## A comparison of lattice parameter c and maximum zone-centre phonon frequency without LO shift among crystals of space group P6/mmm

Here we give the lattice parameter c and maximum zone-centre phonon frequency without LO shift for 6 crystals of space group P6/mmm. These are calculated values, obtained with EAM in LAMMPS 22 Jul 2025. Keep in mind that the mean atomic mass is taken from the formula and is not an output of the calculations.

<table>
<tr><th>crystal</th><th>mean atomic mass (u)</th><th>c (Å)</th><th>max. phonon at Γ, no LO shift (cm⁻¹)</th></tr>
<tr><td>Ti</td><td>47.87</td><td>2.865</td><td>285</td></tr>
<tr><td>ZrTi2</td><td>62.32</td><td>2.951</td><td>273</td></tr>
<tr><td>Ag</td><td>107.87</td><td>2.785</td><td>166</td></tr>
<tr><td>Cu2W</td><td>103.64</td><td>2.613</td><td>247</td></tr>
<tr><td>TaCu2</td><td>102.68</td><td>2.627</td><td>247</td></tr>
<tr><td>Ta</td><td>180.95</td><td>2.726</td><td>144</td></tr>
</table>

Ti has the highest maximum zone-centre phonon frequency without LO shift in the set, at 285 cm⁻¹, while the lowest maximum zone-centre phonon frequency without LO shift belongs to Ta, at 144 cm⁻¹. Where the mean atomic mass is higher, the maximum zone-centre phonon frequency without LO shift is usually lower.